**Computed maximum shift of a host atom, defect formation energy and outward shift of the neighbours for point defects in crystals that contain cadmium**

In the following table, 18 point defects in crystals that contain cadmium are compared by their maximum shift of a host atom, defect formation energy and outward shift of the neighbours, as calculated with MACE-MPA-0 in MACE 0.3.16.

\begin{tabular}{lrrrrr}
\hline
crystal & crystal structure & defect & max. shift of a host atom (Å) & defect formation energy (eV) & mean outward shift of neighbours (Å) \\
\hline
Cd5TeSe4 & R3m & Se vacancy (site 4 of 4), cell of 29 atoms & 0.972 & 2.63 & -0.297 \\
Mg2Cd2SeS3 & Cmmm & Se vacancy, −1\% biaxial strain in the (010) plane, cell of 31 atoms & 1.319 & 2.51 & -0.280 \\
Cd5Te4S & R3m & Cd vacancy (site 4 of 5), cell of 29 atoms & 0.272 & 1.77 & -0.240 \\
ZnCdSn2As4 & I-4 & Zn vacancy, cell of 39 atoms & 0.250 & 1.20 & -0.237 \\
Zn5Cd3Se4S4 & Cm & Cd vacancy (site 3 of 3), cell of 31 atoms & 0.304 & 2.41 & -0.196 \\
Cd3Ni3Au2 & Pmmm & Cd vacancy (next to 4 Au, 4 Cd and 4 Ni), cell of 31 atoms & 0.198 & 0.57 & -0.066 \\
Zn3Cd3Se2S4 & P3m1 & Zn vacancy (next to 1 S and 3 Se), cell of 35 atoms & 0.117 & 2.97 & -0.054 \\
Mg2ZnCdO4 & P3m1 & O vacancy (next to 3 Cd and 1 Mg), cell of 31 atoms & 0.624 & 2.73 & -0.051 \\
ZnCd5O6 & P-3m1 & O vacancy (site 3 of 3), cell of 35 atoms & 0.155 & 3.34 & 0.061 \\
Mg6ZnCdO8 & P4/mmm & Cd-on-Mg antisite (site 2 of 3), cell of 32 atoms & 0.139 & 4.23 & 0.118 \\
CdTe & wurtzite & Te-on-Cd antisite, cell of 36 atoms & 0.245 & 3.06 & 0.164 \\
AlInCdO4 & R3m & O vacancy (site 3 of 4), cell of 27 atoms & 0.202 & 5.26 & 0.200 \\
CdSnO3 & C2/m & Sn vacancy, cell of 29 atoms & 0.370 & 9.65 & 0.204 \\
CdBiClO2 & – & Bi vacancy, sheet, cell of 19 atoms & 2.225 & 4.96 & 0.245 \\
ZnAl4CdO8 & Cm & O vacancy (site 2 of 8), cell of 27 atoms & 0.511 & 5.55 & 0.247 \\
ZnCdSiO4 & I2\_12\_12\_1 & Zn-on-Si antisite, cell of 28 atoms & 0.399 & 7.75 & 0.262 \\
Cd2HgCl6 & – & Cd vacancy, sheet, cell of 26 atoms & 0.398 & 3.43 & 0.287 \\
Zn5Cd2O7 & R3m & Zn vacancy (site 2 of 5), cell of 41 atoms & 0.366 & 5.15 & 0.300 \\
\hline
\end{tabular}

Crystals with a larger outward shift of the neighbours generally have a higher defect formation energy as well. Compared with the Se vacancy in Cd5TeSe4, the Cd vacancy in Cd3Ni3Au2 has a larger outward shift of the neighbours (−0.066 Å versus −0.297 Å) but a lower defect formation energy (0.57 eV versus 2.63 eV), contrary to the general pattern. A mean outward shift of the neighbours of −0.207 Å is found for the 4 crystals that contain selenium, against 0.107 Å for all others in the table. Although the outward shift of the neighbours of the O vacancy in AlInCdO4 (0.200 Å) is close to that of the Sn vacancy in CdSnO3 (0.204 Å), the two crystals differ markedly in defect formation energy, with 5.26 eV and 9.65 eV. The defects are neutral, and their energies refer to atoms exchanged with the pure elements.